### Computed elastic constant C33, elastic constant C13 and minimum optical phonon frequency for a set of crystals of two elements

This table summarises the elastic constant C33, elastic constant C13 and minimum optical phonon frequency of 15 crystals of two elements. Each value comes from a WC calculation run in SIESTA 5.4.2.

| crystal | C33 (GPa) | C13 (GPa) | min. optical phonon at Γ (cm⁻¹) |
|---|---|---|---|
| InSb (wurtzite) | 84 | 24.7 | 28.31 |
| LuMg2 (P6_3/mmc) | 88 | 25.2 | 33.73 |
| GaSb (wurtzite) | 107 | 23.2 | 37.23 |
| CdS (wurtzite) | 105 | 53.8 | 42.05 |
| ZnSe (wurtzite) | 118 | 36.2 | 44.26 |
| AlSb (wurtzite) | 112 | 27.8 | 45.20 |
| MgS3 (P-42_1m) | 21 | −0.3 | 47.94 |
| SnO2 (P4_2/mnm) | 389 | 136.9 | 66.98 |
| HfO2 (P4_2/nmc) | 333 | 73.5 | 89.14 |
| HfO2 (rutile) | 485 | 161.3 | 93.99 |
| HfO2 (P4_2/mnm) | 489 | 160.3 | 94.68 |
| TiIn (P4/mmm) | 153 | 81.9 | 170.37 |
| NbP (I4_1md) | 275 | 134.2 | 186.33 |
| MgZn (P4/mmm) | 53 | 51.3 | 216.24 |
| MgPd (P4/mmm) | 115 | 97.3 | 241.05 |

As a rule, though not in every case, the minimum optical phonon frequency is higher where the elastic constant C13 is higher. For SnO2 and MgZn the pattern is reversed: SnO2 has the higher elastic constant C13 (136.9 GPa vs 51.3 GPa) but the lower minimum optical phonon frequency (66.98 cm⁻¹ vs 216.24 cm⁻¹). A second departure from the trend is found for HfO2 (rutile) and MgPd. Although the elastic constant C13 of HfO2 (rutile) is higher (161.3 GPa compared with 97.3 GPa), its minimum optical phonon frequency is lower, at 93.99 cm⁻¹ against 241.05 cm⁻¹ for MgPd. Of the crystals listed, MgPd has the highest minimum optical phonon frequency (241.05 cm⁻¹) and InSb the lowest (28.31 cm⁻¹).